Overview of the calculated elastic constant C12 and mean nearest-neighbour distance of elemental crystals

The elastic constant C12 and mean nearest-neighbour distance reported here for 10 elemental crystals are calculated values. They were obtained with VASP, using LAK.

| crystal | C12 (GPa) | mean nearest-neighbour distance (Å) |
|---|---|---|
| Ni (fcc) | 156.80 | 2.508 |
| Ir (fcc) | 204.95 | 2.745 |
| Cr (bcc) | 136.86 | 2.479 |
| Si (diamond) | 58.37 | 2.365 |
| Ta (bcc) | 166.91 | 2.912 |
| Sn (diamond) | 24.24 | 2.913 |
| W (bcc) | 191.97 | 2.758 |
| Na (bcc) | 12.22 | 3.644 |
| Ge (diamond) | 36.39 | 2.508 |
| Ti (bcc) | 80.23 | 2.902 |

A systematic dependence of the mean nearest-neighbour distance on the elastic constant C12 cannot be identified from these data. The mean nearest-neighbour distance is largest for Na (3.644 Å) and smallest for Si (2.365 Å).